### Crystals of two elements: volume per atom and formation energy

Here are 15 crystals of two elements, and for each one we've got the volume per atom and formation energy, computed with PET-OMAD-S+D3(BJ) using UPET.

\begin{tabular}{lrr}
\hline
crystal & volume per atom (Å³) & formation energy (eV/atom) \\
\hline
BaTe (rock salt) & 40.0 & -1.753 \\
BaCl2 (fluorite) & 30.7 & -2.726 \\
AlSb (zinc blende) & 28.2 & -0.030 \\
Bi2Se3 (R-3m) & 26.6 & -0.385 \\
Bi2S3 (R-3m) & 24.1 & -0.509 \\
CdS (wurtzite) & 24.0 & -0.665 \\
CdCl2 (fluorite) & 21.8 & -0.989 \\
SiS2 (P3\_221) & 19.9 & -0.684 \\
LiCl (wurtzite) & 19.2 & -1.933 \\
MoSe2 (P6\_3/mmc) & 18.7 & -0.699 \\
BeCl2 (fluorite) & 16.7 & -0.518 \\
BeS (P4\_2/mnm) & 14.4 & -1.119 \\
BeS (zinc blende) & 13.8 & -1.186 \\
Al4C3 (R-3m) & 11.2 & -0.095 \\
Si3N4 (P6\_3/m) & 10.4 & -1.334 \\
\hline
\end{tabular}

Of all the crystals listed, BaTe comes out with the largest volume per atom, 40.0 Å³, while Si3N4 has the smallest, 10.4 Å³. As far as this table goes, volume per atom and formation energy look unrelated. Of the crystals listed, 3 contain beryllium. Their volume per atom averages 15.0 Å³, against 22.9 Å³ for the remaining ones.